## Lattice parameter a and elastic constant C44 for crystals with the Heusler structure

This table gives the lattice parameter a and elastic constant C44 of 12 crystals with the Heusler structure. The values come from SevenNet-0 calculations run in SevenNet 0.13.0.

| crystal | a (Å) | C44 (GPa) |
|---|---|---|
| Mg2CdAg | 6.8295 | 17.26 |
| Li2CdSn | 6.7462 | 19.97 |
| Mg2CdAu | 6.7579 | 20.40 |
| Li2CdGe | 6.4528 | 24.65 |
| Mg2CdCu | 6.6404 | 25.51 |
| LiGa2Ni | 5.9195 | 28.49 |
| TiTaW2 | 6.4119 | 35.25 |
| LiGa2Co | 5.8845 | 39.41 |
| LiGa2Pt | 6.1818 | 40.48 |
| LiGa2Ir | 6.1031 | 49.81 |
| LiIr2Si | 5.8202 | 86.23 |
| TiBeCo2 | 5.5924 | 91.57 |

The lattice parameter a and the elastic constant C44 tend to move in opposite directions. Where the lattice parameter a is larger, the elastic constant C44 is mostly lower. LiGa2Pt and LiGa2Ni form an exception. The lattice parameter a of LiGa2Pt is 6.1818 Å, against 5.9195 Å for LiGa2Ni. The elastic constant C44 of LiGa2Pt is 40.48 GPa, which is higher than the 28.49 GPa of LiGa2Ni. LiGa2Ir is a further exception. Its lattice parameter a is larger than that of LiGa2Co, at 6.1031 Å against 5.8845 Å. Its elastic constant C44 is nevertheless higher, at 49.81 GPa against 39.41 GPa. In the series Mg2CdCu 25.51 GPa, Mg2CdAg 17.26 GPa, Mg2CdAu 20.40 GPa, only one element changes, moving down its group. The elastic constant C44 rises at some steps and falls at others. The 5 crystals that contain cadmium have a mean elastic constant C44 of 21.56 GPa. The other crystals have a mean of 53.03 GPa.